## The ionisation energy, electron affinity and band gap of films that contain sodium

Listed below are 10 films that contain sodium together with their ionisation energy, electron affinity and band gap, as calculated with SCAN using VASP. All calculations start from structures relaxed beforehand with r2SCAN.

\begin{tabular}{lrrrrr}
\hline
crystal & crystal structure & film & ionisation energy (eV) & electron affinity (eV) & band gap (eV) \\
\hline
Na3Sb(0001) & P6\_3/mmc & 4.8 Å & 2.8 & 1.89 & 0.9 \\
Na2PtC2(11-20) & P-3m1 & 4.5 Å & 3.0 & 2.01 & 0.9 \\
NaLaO2(11-20) & R-3m & 5.4 Å & 3.5 & 1.25 & 2.2 \\
NaHO(010) & P2\_1/m & 6.8 Å & 4.4 & 1.17 & 3.2 \\
NaBeAs(11-20) & P6\_3/mmc & 5.7 Å & 4.7 & 3.07 & 1.6 \\
NaSbO2(001) & C2/c & 8.7 Å & 4.8 & 2.64 & 2.2 \\
NaAgCl2(001) & – & 11 Å, Na at the surface & 5.0 & 2.75 & 2.3 \\
NaLaTe2(10-10) & R-3m & 7.9 Å & 5.5 & 3.57 & 1.9 \\
NaReO4(101) & I4\_1/a & 9.8 Å & 7.5 & 3.36 & 4.1 \\
NaIO4(001) & I4\_1/a & 11.7 Å & 8.7 & 6.06 & 2.6 \\
\hline
\end{tabular}

With 6.06 eV, the electron affinity of NaIO4(001) is the largest in the table. That of NaHO(010), 1.17 eV, is the smallest. For most pairs of crystals, the one with the higher ionisation energy also has the larger electron affinity. The trend does not hold for NaHO(010) and Na3Sb(0001). Although the ionisation energy of NaHO(010) is higher, at 4.4 eV compared with 2.8 eV, its electron affinity is smaller: 1.17 eV against 1.89 eV.